## Lattice parameter a and shear modulus of crystals of space group Cmmm that contain oxygen

The table below lists the lattice parameter a and shear modulus of 12 crystals of space group Cmmm that contain oxygen, calculated with SevenNet-l3i5 in SevenNet.

| crystal | a (Å) | shear modulus (GPa) |
|---|---|---|
| HfTa3O8 | 7.1350 | 32 |
| VRuO4 | 6.5905 | 59 |
| NbRuO4 | 6.5556 | 71 |
| IrRuO4 | 6.4533 | 74 |
| TaRuO4 | 6.5369 | 76 |
| Ir3RuO8 | 6.4261 | 76 |
| TiTeO4 | 6.8021 | 77 |
| HfTi2NbO8 | 6.7178 | 86 |
| Ba3Zr2HfO9 | 5.9937 | 91 |
| BaSrHf2O6 | 8.3137 | 93 |
| NbPO4 | 6.7116 | 101 |
| SnSiO4 | 6.3393 | 122 |

The shear modulus ranges from 32 GPa for HfTa3O8 to 122 GPa for SnSiO4. The lattice parameter a and the shear modulus appear to be unrelated in this table. Descending the group, the shear modulus grows steadily (VRuO4 59 GPa, NbRuO4 71 GPa, TaRuO4 76 GPa). The lattice parameter a of Ir3RuO8 (6.4261 Å) is close to that of SnSiO4 (6.3393 Å), whereas the shear modulus is clearly different, 76 GPa against 122 GPa.